Below are the maximum atomic spin moments of 14 crystals that contain vanadium. We calculated them with optB88-vdW, using VASP 6.6.1. Structural relaxation was done first, with PBE, not with the method used for the values here. Unlike the other values, the mean atomic mass is simply worked out from the formula.

```
crystal	structure	mean atomic mass (u)	max. spin moment of an atom (μB)
V2FeAuO7	C2	42.43	3.90
VCrCd2Pt2	Cm	119.65	3.49
V2MnAuO7	C2	42.34	3.48
VBO3	R-3c	21.95	1.90
TaVSe4	Cmmm	91.30	1.63
VSnH3	Cmcm	34.54	1.36
TaVGe2	R-3m	94.29	0.84
VNiSi	half-Heusler	45.91	0.80
V2AuRuO7	C2	46.54	0.75
NbVMo2O10	P4mm	35.41	0.50
ZrVH3	Cmcm	29.04	0.49
VPbO3	cubic perovskite	61.23	0.35
BaSrV2O6	P-6m2	42.28	0.28
BaCaV2O6	P-6m2	37.53	0.24
```

Do not look for a pattern between maximum atomic spin moment and mean atomic mass here. The table shows none. With 3.49 μB and 3.48 μB, VCrCd2Pt2 and V2MnAuO7 are nearly level in maximum atomic spin moment. In mean atomic mass they differ clearly: 119.65 u against 42.34 u.